**Point defects in crystals that contain scandium: change in volume per atom and distance to the site's neighbours**

Calculations with PET-OMAD-S in UPET provided the change in volume per atom and distance to the site's neighbours for the 10 point defects in crystals that contain scandium in the following table.

```
crystal,crystal structure,defect,change in volume (%),mean distance to neighbours (Å)
Sc2C,CdI2 type,"O-doped, cell of 27 atoms",-2.1,2.2471
Sc3InN4,P2/c,8.33% Ca,1.6,2.3275
ScAlN2,R-3m,"Sn-doped, cell of 28 atoms",2.9,2.1704
ScPtSb,half-Heusler,"Zr-doped, cell of 48 atoms",0.1,2.7083
ScCu2,I4/mmm,"Li-doped, cell of 27 atoms",0.7,2.7199
LiScTaS4,P2/m,25% Cl,8.4,2.8876
Sc2O3,R-3c,"Al-doped, cell of 40 atoms",-1.6,1.9818
YScGaAu,P-43m,"Ti-doped, cell of 32 atoms",-1.7,2.7515
ScRu2,P6_3/mmc,25% Hf,0.0,3.0327
Sc2PBr3,P4/mmm,"Se-doped, cell of 24 atoms",0.8,2.7803
```

For distance to the site's neighbours, the extremes are ScRu2 with 25% Hf with 3.0327 Å and Al-doped Sc2O3 with 1.9818 Å. In this set of crystals, the change in volume per atom does not follow the distance to the site's neighbours in any clear way.